**Point defects in crystals that contain indium: calculated change in volume per atom and distance to the site's neighbours**

We calculated the change in volume per atom and distance to the site's neighbours of 13 point defects in crystals that contain indium using r2SCAN as implemented in the unnamed plane-wave code, and the results are collected in the following table.

```json
[
  {"crystal": "In2Ge2O7", "crystal structure": "C2/m", "defect": "25% Si", "change in volume (%)": -2.2, "mean distance to neighbours (Å)": 1.64},
  {"crystal": "In6AsP5", "crystal structure": "C222", "defect": "Zn-doped, cell of 24 atoms", "change in volume (%)": -2.1, "mean distance to neighbours (Å)": 2.42},
  {"crystal": "Ga3In2As5", "crystal structure": "R3m", "defect": "20% Si", "change in volume (%)": -1.0, "mean distance to neighbours (Å)": 2.55},
  {"crystal": "InAs", "crystal structure": "wurtzite", "defect": "12.5% Si", "change in volume (%)": -0.4, "mean distance to neighbours (Å)": 2.58},
  {"crystal": "Ga5InN6", "crystal structure": "P3m1", "defect": "Si-doped, cell of 36 atoms", "change in volume (%)": -0.4, "mean distance to neighbours (Å)": 1.79},
  {"crystal": "Ga3InAs4", "crystal structure": "P-43m", "defect": "Zn-doped, cell of 32 atoms", "change in volume (%)": -0.3, "mean distance to neighbours (Å)": 2.46},
  {"crystal": "Hf3InN4", "crystal structure": "Pm-3m", "defect": "C-doped, cell of 32 atoms", "change in volume (%)": 0.5, "mean distance to neighbours (Å)": 2.25},
  {"crystal": "Ga3InCu4O8", "crystal structure": "P2/m", "defect": "12.5% Pd", "change in volume (%)": 0.6, "mean distance to neighbours (Å)": 2.00},
  {"crystal": "Ga4In3As2P5", "crystal structure": "Cm", "defect": "11.1% Sn", "change in volume (%)": 0.8, "mean distance to neighbours (Å)": 2.59},
  {"crystal": "Ga3InSb4", "crystal structure": "R3m", "defect": "Hg-doped, cell of 32 atoms", "change in volume (%)": 0.8, "mean distance to neighbours (Å)": 2.76},
  {"crystal": "ScAl2InN4", "crystal structure": "I-4", "defect": "Sn-doped, cell of 32 atoms", "change in volume (%)": 1.2, "mean distance to neighbours (Å)": 2.14},
  {"crystal": "Ba2In2O5", "crystal structure": "Ima2", "defect": "Pb-doped, cell of 36 atoms", "change in volume (%)": 2.1, "mean distance to neighbours (Å)": 2.29},
  {"crystal": "GaInN2", "crystal structure": "Cm", "defect": "P-doped, cell of 36 atoms", "change in volume (%)": 3.3, "mean distance to neighbours (Å)": 2.32}
]
```

Comparing the distance to the site's neighbours with the change in volume per atom, we find no clear trend in this table. The change in volume per atom ranges from -2.2 % for In2Ge2O7 with 25% Si to 3.3 % for P-doped GaInN2.